## Density of states near the Fermi level and Fermi velocity of crystals of three elements, calculated values

Using Elk 10.4.9 with PBEsol+SOC, the density of states near the Fermi level and Fermi velocity were calculated for 8 crystals of three elements, and the results are collected below. Prior to these calculations, all structures were relaxed using r2SCAN. The mean atomic mass is not a calculated result but follows directly from the chemical formula.

| crystal | DOS within 0.2 eV of the Fermi level (states/eV per atom) | mean atomic mass (u) | mean Fermi velocity (×10⁵ m/s) |
|---|---|---|---|
| HfPt2Sn (Heusler) | 0.5 | 172 | 6.3 |
| CuAu2Sn (Heusler) | 0.3 | 144 | 8.8 |
| HfNi2Sn (Heusler) | 0.5 | 104 | 3.9 |
| CuAg2Sn (Heusler) | 0.2 | 99 | 11.5 |
| CuPd2Sn (Heusler) | 0.4 | 99 | 8.9 |
| Co2CuSn (Heusler) | 0.9 | 75 | 2.4 |
| Ni2CuSn (Heusler) | 0.6 | 75 | 6.1 |
| TiMoGe2 (P-6m2) | 0.6 | 72 | 3.5 |

Among the crystals listed, Co2CuSn has the highest density of states near the Fermi level (0.9 states/eV per atom) and CuAg2Sn the lowest (0.2 states/eV per atom). Fermi velocity and density of states near the Fermi level broadly run against each other in this set, with a higher Fermi velocity usually matched by a lower density of states near the Fermi level. CuPd2Sn and CuAu2Sn run against this tendency. The Fermi velocity of CuPd2Sn is higher (8.9 ×10⁵ m/s against 8.8 ×10⁵ m/s), yet its density of states near the Fermi level is higher (0.4 states/eV per atom against 0.3 states/eV per atom).